This table gives computed minimum optical phonon frequency and maximum zone-centre phonon frequency without LO shift for 17 crystals of space group Cm. The calculations used MACE-MPA-0+D3(BJ) as implemented in MACE 0.3.16.

| crystal | min. optical phonon at Γ (cm⁻¹) | max. phonon at Γ, no LO shift (cm⁻¹) |
|---|---|---|
| W3Se2S4 | 82.3 | 412 |
| Zr3HfO8 | 79.4 | 790 |
| In2GeSnO7 | 77.4 | 856 |
| Y7AlN8 | 69.7 | 558 |
| WMoTe4 | 68.0 | 243 |
| Al6Se5S | 65.8 | 435 |
| LaY2AlO6 | 64.0 | 638 |
| Pt2SnSe3S3 | 58.7 | 326 |
| MgZn4CdO6 | 56.4 | 573 |
| Ga3In2As5 | 49.3 | 253 |
| Ga2TeSe | 40.5 | 268 |
| AlInO3 | 33.6 | 768 |
| AlGa2In3Sb6 | 33.4 | 302 |
| Mo4SeS7 | 25.1 | 484 |
| ZrHf3Se2S6 | 23.3 | 324 |
| ZnHgSnTe3 | 21.5 | 176 |
| Mg2SiSnO6 | -44.7 | 844 |

The minimum optical phonon frequency reaches its maximum of 82.3 cm⁻¹ for W3Se2S4. Its minimum, -44.7 cm⁻¹, belongs to Mg2SiSnO6. No systematic dependence of the maximum zone-centre phonon frequency without LO shift on the minimum optical phonon frequency appears in these data. AlInO3 and AlGa2In3Sb6 nearly match in minimum optical phonon frequency (33.6 cm⁻¹ against 33.4 cm⁻¹). In maximum zone-centre phonon frequency without LO shift they differ clearly (768 cm⁻¹ against 302 cm⁻¹). A negative phonon frequency in this table corresponds to an imaginary mode. This result implies that the crystal is not stable in the given structure. Some of these crystals exist only on paper. The calculations do not show which of them can be made.